## Crystals with the hcp structure: calculated lattice parameter c, mean nearest-neighbour distance and density

For 11 crystals with the hcp structure, we calculated the lattice parameter c, mean nearest-neighbour distance and density using PET-OMAD-S as implemented in UPET, and the results are collected here.

<table>
<tr><th>crystal</th><th>c (Å)</th><th>mean nearest-neighbour distance (Å)</th><th>density (g/cm³)</th></tr>
<tr><td>Tl</td><td>5.591</td><td>3.43</td><td>11.9</td></tr>
<tr><td>K</td><td>7.591</td><td>4.65</td><td>0.9</td></tr>
<tr><td>Mn</td><td>3.939</td><td>2.43</td><td>8.8</td></tr>
<tr><td>Pd</td><td>4.559</td><td>2.72</td><td>12.1</td></tr>
<tr><td>Cs</td><td>8.918</td><td>5.46</td><td>1.9</td></tr>
<tr><td>Re</td><td>4.442</td><td>2.73</td><td>21.2</td></tr>
<tr><td>W</td><td>4.907</td><td>2.75</td><td>19.0</td></tr>
<tr><td>Sc</td><td>5.077</td><td>3.17</td><td>3.2</td></tr>
<tr><td>Mg</td><td>5.152</td><td>3.16</td><td>1.8</td></tr>
<tr><td>Rb</td><td>8.074</td><td>4.95</td><td>1.6</td></tr>
<tr><td>Al</td><td>4.713</td><td>2.82</td><td>2.8</td></tr>
</table>

The lattice parameter c and the mean nearest-neighbour distance broadly rise together: where the lattice parameter c is larger, the mean nearest-neighbour distance is mostly larger. The trend does not hold for Pd and Re. Although Pd has the larger lattice parameter c (4.559 Å versus 4.442 Å), its mean nearest-neighbour distance of 2.72 Å is smaller than the 2.73 Å of Re. Cs shows the largest mean nearest-neighbour distance in the table, at 5.46 Å, while Mn shows the smallest, at 2.43 Å.